### Crystals that contain sodium, formation energy and elastic constant C12

For 14 crystals that contain sodium I calculated the formation energy and elastic constant C12 with PET-OMat-S, using UPET. The results are in the table below.

```
crystal       structure  formation energy (eV/atom)  C12 (GPa)
NaCuS            P4/nmm                      -0.630      24.33
Na3As          P6_3/mmc                      -0.416      16.11
Na2CuCl3          P-3m1                      -1.401     104.82
NaLiSe2        P6_3/mmc                      -0.851      22.11
NaCdCuTe2         P-4m2                      -0.324      19.61
NaN3               R-3m                      -0.199       8.16
NaLiGaH2           I4mm                      -0.159      15.13
Na2Cd3Te4         P-43m                      -0.583      21.75
NaYNi4Si2         P-6m2                      -0.443      67.18
NaLi2CuMoSe4      P-42m                      -0.662      18.99
Na3Ag3As2          R-3m                      -0.283      17.49
Na3SbTe4          Pm-3m                      -0.220       2.65
NaLaSbI          P4/mmm                      -1.162      37.64
Na4PdPt            R-3m                       0.048      16.17
```

The highest formation energy in the table belongs to Na4PdPt (0.048 eV/atom), the lowest to Na2CuCl3 (-1.401 eV/atom). As a rule, the higher the formation energy, the lower the elastic constant C12, although the trend is not strict. One exception is NaYNi4Si2: its formation energy is higher than that of NaLiSe2 (-0.443 eV/atom against -0.851 eV/atom), yet its elastic constant C12 is higher (67.18 GPa against 22.11 GPa).